What follows is a table of volume per atom, formation energy and density for 9 crystals that contain silicon, computed with SevenNet at the SevenNet-0+D3(BJ) level. Unlike the other columns, the mean atomic mass is not calculated in these runs. It is derived from the formula alone.

```
crystal	structure	volume per atom (Å³)	mean atomic mass (u)	formation energy (eV/atom)	density (g/cm³)
Zr2HfSiO8	Pmm2	10.7	43.1	-3.02	6.71
SnSiO4	C222_1	15.6	35.1	-2.12	3.74
K4SiSnO6	P2_1/m	15.9	33.3	-2.04	3.48
ZrSiO4	F222	19.1	30.6	-2.94	2.66
SiGeN2O	P2_1	12.8	28.9	-1.20	3.74
SiGeO4	I4_1md	8.7	27.5	-2.24	5.24
SiGeO4	Pnc2	8.5	27.5	-2.20	5.37
Si3GeO8	P3	16.1	23.7	-2.53	2.45
SiO2	P3_121	12.6	20.0	-2.87	2.63
```

The formation energies do not follow the densities in any clear way across this set.